The table lists the electron affinity and minimum direct gap of 8 films that contain titanium, all calculated with PBE+U in SIESTA. Before these calculations, all structures were relaxed with a different method, PBEsol.

```
crystal,crystal structure,film,electron affinity (eV),minimum direct gap (eV)
TiGeO4(010),Cmmm,9.6 Å,6.157,1.1
TiO2(110),rutile,9.7 Å,5.450,1.8
Ti5S2O8(001),–,"12 Å, S at the surface",5.342,1.2
Ti5Se2O8(001),–,"12 Å, Se at the surface",5.264,0.7
HfTiO4(010),P2_12_12,10.1 Å,3.417,3.2
ZrTiO4(010),P2_1/m,7.7 Å,3.229,4.0
Sr2HfTiO6(100),I4/m,11.2 Å,2.697,3.3
Sr2ZrTiO6(100),I4/m,8.4 Å,2.597,3.2
```

Crystals with a larger minimum direct gap mostly have a smaller electron affinity. TiO2(110) and Ti5Se2O8(001) go against this tendency. TiO2(110) has the larger minimum direct gap (1.8 eV against 0.7 eV), yet its electron affinity, 5.450 eV, is larger than that of Ti5Se2O8(001), 5.264 eV. The electron affinity spans from 2.597 eV for Sr2ZrTiO6(100) to 6.157 eV for TiGeO4(010).